### Results for point defects in crystals that contain indium: distance to the site's neighbours and change in volume per atom

I calculated the distance to the site's neighbours and change in volume per atom of 17 point defects in crystals that contain indium with PET-OMAD-S+D3(BJ), using UPET, and the values are collected below.

```
crystal     crystal structure                                             defect  mean distance to neighbours (Å)  change in volume (%)
In2AsP                  P-4m2                          C-doped, cell of 24 atoms                            2.209                  -3.4
LiInO2                 P4/nmm  12.5% Mg, +1.5% biaxial strain in the (001) plane                            1.920                   0.6
AlGa6InN8               P-42m                                            12.5% C                            2.002                   1.3
InN                  wurtzite                                            12.5% S                            2.459                   6.8
Y3Sc2InN6                P3m1                         Hf-doped, cell of 36 atoms                            2.221                  -1.2
GaInP2                    R3m                         Si-doped, cell of 28 atoms                            2.226                   0.5
GaIn3SbP3                Pmm2                                           8.33% Sn                            2.645                   0.2
Ga2InP3                 I-4m2                                           16.7% Si                            2.454                   1.0
ScAlIn2N4                  Pm                                              25% O                            2.151                   1.3
GaInO3                    R32                                            16.7% H                            1.886                   4.2
GaInAs2                    Cm                         Zn-doped, cell of 24 atoms                            2.415                  -2.2
AlInAs2                  P3m1                         Mg-doped, cell of 36 atoms                            2.566                   0.8
GaIn3AsP3                  Cm                         Cd-doped, cell of 32 atoms                            2.495                  -0.1
Cs2InAgCl6              Fm-3m                         Hg-doped, cell of 40 atoms                            2.617                   1.1
AlGaIn2As4                R3m                         Si-doped, cell of 32 atoms                            2.420                  -0.3
AlIn6As5P2                 Cm                                           8.33% Pb                            2.686                   1.0
InAgS2                  I-42d                         Pb-doped, cell of 32 atoms                            2.693                   1.4
```

I find no clear link between the change in volume per atom and the distance to the site's neighbours in this set. The distance to the site's neighbours ranges from 1.886 Å for GaInO3 with 16.7% H to 2.693 Å for Pb-doped InAgS2.